The elastic constant C12 and shear modulus of crystals that contain silicon from calculation

The table below lists the elastic constant C12 and shear modulus of 9 crystals that contain silicon, all calculated with PET-MAD-S 1.6 in UPET.

| crystal | structure | C12 (GPa) | shear modulus (GPa) |
|---|---|---|---|
| Ti4PdPt3Si4 | P-43m | 140 | 72 |
| SiPb3 | P3m1 | 30 | 13 |
| WSiC2 | R3m | 137 | 113 |
| SiC | P6_3mc | 108 | 172 |
| TaVSi2 | R-3m | 84 | 71 |
| ZnSiBi2 | R3m | 36 | 20 |
| Si3N4 | I-43d | 198 | 155 |
| ZrHfSiN | R3m | 96 | 86 |
| ZrSiSe | P4/nmm | 64 | 68 |

SiC stands out with the highest shear modulus in the table (172 GPa), while the lowest shear modulus belongs to SiPb3 (13 GPa). As a rule, though not without exceptions, the crystals whose elastic constant C12 is higher also have a higher shear modulus. Ti4PdPt3Si4 and SiC are an example that does not fit. Although the elastic constant C12 of Ti4PdPt3Si4 is higher (140 GPa, versus 108 GPa for SiC), its shear modulus is lower (72 GPa, versus 172 GPa).